# Calculated minimum direct gap, ionisation energy and electron affinity of films with (11-20) faces

Below are 15 films with (11-20) faces with their minimum direct gap, ionisation energy and electron affinity. All values are calculated, with r2SCAN+rVV10 in VASP 6.6.1. I had relaxed the crystal structures with r2SCAN before these calculations.

| crystal | crystal structure | film | minimum direct gap (eV) | ionisation energy (eV) | electron affinity (eV) |
|---|---|---|---|---|---|
| GaBN2(11-20) | P3m1 | 5.7 Å | 2.2 | 5.38 | 3.2 |
| Zr2HfS6(11-20) | P-3m1 | 9.4 Å | 0.8 | 5.42 | 4.9 |
| MgSiO3(11-20) | R3c | 7.3 Å | 4.3 | 6.94 | 2.7 |
| SiSn(11-20) | wurtzite | 6.3 Å, H-capped | 2.6 | 5.21 | 3.0 |
| Ga2AsN(11-20) | R3m | 7.2 Å | 0.8 | 5.18 | 4.4 |
| AlBSbN(11-20) | P3m1 | 3.4 Å | 2.0 | 5.06 | 3.1 |
| AlBN2(11-20) | P3m1 | 7.1 Å | 2.9 | 5.18 | 2.3 |
| MgZnO2(11-20) | P3m1 | 8.2 Å | 2.6 | 5.85 | 3.3 |
| Al3SbAs2(11-20) | P3m1 | 10.3 Å | 1.1 | 5.29 | 4.4 |
| NaCNO(11-20) | R3m | 8.6 Å | 5.1 | 6.37 | 1.3 |
| Ge3Sn(11-20) | R3m | 4.2 Å, H-capped | 2.2 | 5.04 | 3.1 |
| CsClO3(11-20) | R3m | 12.7 Å | 5.8 | 6.64 | 0.8 |
| MgCdSe2(11-20) | R3m | 10.8 Å | 2.3 | 6.20 | 3.9 |
| Ca3SeS2(11-20) | P-6m2 | 4.0 Å | 3.2 | 5.49 | 2.3 |
| Al2CO(11-20) | P-6m2 | 8.6 Å | 2.9 | 5.30 | 2.6 |

As a rule, the electron affinity falls as the minimum direct gap rises in this table, though not in every case. One deviation concerns MgCdSe2(11-20) and AlBSbN(11-20): with 2.3 eV against 2.0 eV, MgCdSe2(11-20) has the larger minimum direct gap, yet its electron affinity, 3.9 eV, is larger than the 3.1 eV of AlBSbN(11-20). In this table the largest electron affinity belongs to Zr2HfS6(11-20), with 4.9 eV, and the smallest electron affinity to CsClO3(11-20), with 0.8 eV. I split the table into the 5 crystals that contain oxygen and the others. The mean electron affinity is 2.1 eV for the first group and 3.5 eV for the second.